For 15 crystals of space group I4/mmm, we report the maximum zone-centre phonon frequency without LO shift and mean nearest-neighbour distance as obtained from calculations with PBE, run in the unnamed code.

| crystal | max. phonon at Γ, no LO shift (cm⁻¹) | mean nearest-neighbour distance (Å) |
|---|---|---|
| CsAuI3 | 186.64 | 2.99 |
| BaMnBiSb | 189.40 | 3.09 |
| BaMnBiAs | 201.57 | 2.96 |
| YScSn | 221.20 | 3.11 |
| Na4LiBr5 | 228.32 | 2.90 |
| BaMnBiP | 246.04 | 2.89 |
| Ba2CaCl6 | 317.17 | 2.87 |
| LaPd2Si2 | 357.22 | 2.62 |
| LaPd2P2 | 371.92 | 2.55 |
| Hf3CN2 | 562.94 | 2.27 |
| LiCuO | 592.47 | 1.89 |
| Ba3Sn2O7 | 615.77 | 2.25 |
| Zr2N2O | 728.94 | 2.05 |
| Li2Nb2ZnO7 | 784.77 | 2.03 |
| Li2MgNb2O7 | 804.59 | 2.03 |

The maximum zone-centre phonon frequency without LO shift ranges from 186.64 cm⁻¹ for CsAuI3 up to 804.59 cm⁻¹ for Li2MgNb2O7. In general, the maximum zone-centre phonon frequency without LO shift runs against the mean nearest-neighbour distance: where the mean nearest-neighbour distance is larger, the maximum zone-centre phonon frequency without LO shift is usually lower. Set against CsAuI3, YScSn breaks the pattern: with 3.11 Å its mean nearest-neighbour distance is larger than the 2.99 Å of CsAuI3, but with 221.20 cm⁻¹ its maximum zone-centre phonon frequency without LO shift is higher than the 186.64 cm⁻¹ of CsAuI3. The same kind of departure appears when Zr2N2O is compared with LiCuO. The mean nearest-neighbour distance of Zr2N2O is larger, at 2.05 Å versus 1.89 Å, while its maximum zone-centre phonon frequency without LO shift is higher, at 728.94 cm⁻¹ versus 592.47 cm⁻¹.